## Mean nearest-neighbour distance and maximum zone-centre phonon frequency without LO shift of crystals that contain tin

Each row is one of 14 crystals that contain tin, and the columns give its mean nearest-neighbour distance and maximum zone-centre phonon frequency without LO shift as calculated with PBEsol using VASP 6.6.1.

```
crystal,structure,mean nearest-neighbour distance (Å),"max. phonon at Γ, no LO shift (cm⁻¹)"
LiIn2Sn,Heusler,3.15,177.1
SnPb3Te3S,P4/mmm,3.05,170.2
Al3Sn,P6_3/mmc,2.91,239.8
GeSnTeS,P4/mmm,2.90,138.5
Li2Sn,P6_3/mmc,2.76,362.1
PdPtSn2,P-3m1,2.73,211.3
Li2SnTe3,Imm2,2.71,347.6
CdSnS3,R32,2.56,326.4
ZnSnSeS,P3m1,2.49,325.8
HfSnSO,P3m1,2.46,432.5
Si11Sn,P3m1,2.38,489.6
BeSnP2,I-42d,2.26,593.4
SrTiSnPbO6,P4mm,2.10,745.4
CdSnO3,R3c,2.09,675.6
```

The mean nearest-neighbour distance ranges from 2.09 Å for CdSnO3 up to 3.15 Å for LiIn2Sn. In most cases a crystal with a larger mean nearest-neighbour distance than another has a lower maximum zone-centre phonon frequency without LO shift. One pair that goes against it is Li2Sn (mean nearest-neighbour distance 2.76 Å, maximum zone-centre phonon frequency without LO shift 362.1 cm⁻¹) and ZnSnSeS (mean nearest-neighbour distance 2.49 Å, maximum zone-centre phonon frequency without LO shift 325.8 cm⁻¹). Li2Sn has the larger mean nearest-neighbour distance, yet its maximum zone-centre phonon frequency without LO shift is higher.